**Table of surface energy and mean nearest-neighbour distance for films with (100) faces that contain platinum**

The table lists the surface energy and mean nearest-neighbour distance of 10 films with (100) faces that contain platinum, calculated with MEAM in LAMMPS 22 Jul 2025.

```
crystal     crystal structure    film  surface energy (J/m²)  mean nearest-neighbour distance (Å)
Ni2Pt(100)               Immm   4.0 Å                   2.03                                 2.45
Ni3Pt(100)               C2/m   4.2 Å                   1.62                                 2.48
Ni5Pt(100)               Cmmm   7.2 Å                   1.93                                 2.49
Ni6Pt(100)               C2/m  15.0 Å                   1.75                                 2.49
Cu6Pt(100)               C2/m  12.9 Å                   1.27                                 2.51
Cu2Pt(100)               C2/m   4.0 Å                   1.99                                 2.53
Cu5Pt(100)               C2/m  10.5 Å                   1.26                                 2.54
Al2Pt(100)             I4/mcm   6.1 Å                   0.88                                 2.55
NiPt(100)                C2/m  17.4 Å                   1.70                                 2.58
VPt3(100)              I4/mmm   5.8 Å                   2.59                                 2.67
```

Knowing the surface energy of a crystal here says little about its mean nearest-neighbour distance. The highest surface energy in the table belongs to VPt3(100) (2.59 J/m²), the lowest surface energy to Al2Pt(100) (0.88 J/m²).